## The volume per atom and band gap of crystals of space group R3m compared

Consider the 7 crystals of space group R3m in the table below, whose volume per atom and band gap have been obtained from MS-B86bl calculations run in VASP 6.6.1. The mean atomic mass in the table is not a result of the calculations but follows directly from the formula.

\begin{tabular}{lrrr}
\hline
crystal & volume per atom (Å³) & band gap (eV) & mean atomic mass (u) \\
\hline
SnPbTe2 & 34.5 & 0.327 & 145.28 \\
SnPbSe2 & 29.8 & 0.653 & 120.96 \\
CdTe & 35.6 & 0.868 & 120.00 \\
CdSe & 29.5 & 0.873 & 95.69 \\
CdS & 26.0 & 1.469 & 72.23 \\
BaTiO3 & 13.2 & 2.551 & 46.64 \\
Co2Ni2RuSi10 & 13.2 & 0.000 & 41.14 \\
\hline
\end{tabular}

If we order the crystals by mean atomic mass, the volume per atom mostly increases along the list, so a higher mean atomic mass tends to come with a larger volume per atom. One exception is SnPbTe2 compared with CdTe. Its mean atomic mass of 145.28 u exceeds the 120.00 u of CdTe, while its volume per atom of 34.5 Å³ is smaller than the 35.6 Å³ of CdTe. Along CdS 26.0 Å³, CdSe 29.5 Å³, CdTe 35.6 Å³, where only one element is exchanged for its heavier neighbour in the same group, the volume per atom goes up each time.